### Calculated defect formation energy and maximum shift of a host atom of cadmium vacancies

The table lists the defect formation energy and maximum shift of a host atom of 19 cadmium vacancies, as calculated with PBE in VASP 6.6.1.

| crystal | crystal structure | defect | defect formation energy (eV) | max. shift of a host atom (Å) |
|---|---|---|---|---|
| CdS | I-4m2 | Cd vacancy, −0.5% biaxial strain in the (001) plane, cell of 31 atoms | 2.8 | 0.1 |
| MgZnCdO3 | Cm | Cd vacancy (site 1 of 2), cell of 35 atoms | 4.3 | 0.2 |
| CdO | zinc blende | Cd vacancy, cell of 31 atoms | 2.8 | 0.3 |
| CdZnS2 | P3m1 | Cd vacancy (site 3 of 4), cell of 47 atoms | 3.7 | 0.2 |
| MgZn2Cd3S6 | Cm | Cd vacancy (site 3 of 3), cell of 23 atoms | 3.9 | 0.2 |
| Cd7Se2S5 | R3m | Cd vacancy (site 4 of 7), cell of 41 atoms | 4.0 | 0.1 |
| Cd6Te2SeS3 | P3m1 | Cd vacancy (site 5 of 6), cell of 35 atoms | 2.8 | 0.3 |
| CdTe | zinc blende | Cd vacancy, cell of 31 atoms | 2.4 | 0.2 |
| MgZn3Cd2O6 | P3m1 | Cd vacancy (site 2 of 2), cell of 35 atoms | 4.5 | 0.2 |
| CdSnO3 | C2/m | Cd vacancy, cell of 29 atoms | 4.9 | 0.6 |
| Cd5HgTe3S3 | Pm | Cd vacancy (site 2 of 5), cell of 23 atoms | 2.2 | 1.2 |
| Cd3SeS2 | P3m1 | Cd vacancy (next to 1 S and 3 Se), cell of 23 atoms | 3.4 | 0.2 |
| Cd6TeSe2S3 | P3m1 | Cd vacancy (site 1 of 6), cell of 35 atoms | 3.6 | 0.3 |
| BeCdSi2P4 | I-4 | Cd vacancy, cell of 31 atoms | 2.6 | 0.1 |
| Zn2CdS3 | P3m1 | Cd vacancy, cell of 23 atoms | 3.5 | 0.2 |
| CdSe | rock salt | Cd vacancy, cell of 31 atoms | 1.9 | 0.2 |
| MgZnCdTe3 | P3m1 | Cd vacancy, cell of 23 atoms | 2.6 | 0.2 |
| ZnCd3Te2Se2 | Cmm2 | Cd vacancy (site 1 of 2), cell of 31 atoms | 2.7 | 0.3 |
| GaInCdO4 | Imma | Cd vacancy, cell of 27 atoms | 5.2 | 0.2 |

No consistent connection is found here between maximum shift of a host atom and defect formation energy.